For 6 crystals of two elements, the elastic constant C11, elastic constant C33, Young's modulus and band gap given below were computed with VASP 6.6.1 at the optB86b-vdW level.

| crystal | C11 (GPa) | C33 (GPa) | Young's modulus (GPa) | band gap (eV) |
|---|---|---|---|---|
| HfN (rock salt) | 498 | 629 | 412.81 | 0.000 |
| NbIr (P4/mmm) | 459 | 459 | 300.15 | 0.000 |
| MgO (wurtzite) | 195 | 114 | 117.90 | 3.519 |
| ZnO (wurtzite) | 195 | 206 | 108.00 | 0.766 |
| WS2 (P6_3/mmc) | 245 | 50 | 103.87 | 1.000 |
| WTe2 (P6_3/mmc) | 136 | 46 | 78.48 | 0.796 |

Of all entries, HfN shows the highest elastic constant C33, 629 GPa, whereas the elastic constant C33 of WTe2, 46 GPa, is the lowest. A higher Young's modulus is, for the most part, accompanied by a higher elastic constant C33. This tendency is not without exceptions. Although MgO has the higher Young's modulus (117.90 GPa against 108.00 GPa for ZnO), its elastic constant C33 of 114 GPa is lower than that of ZnO, 206 GPa.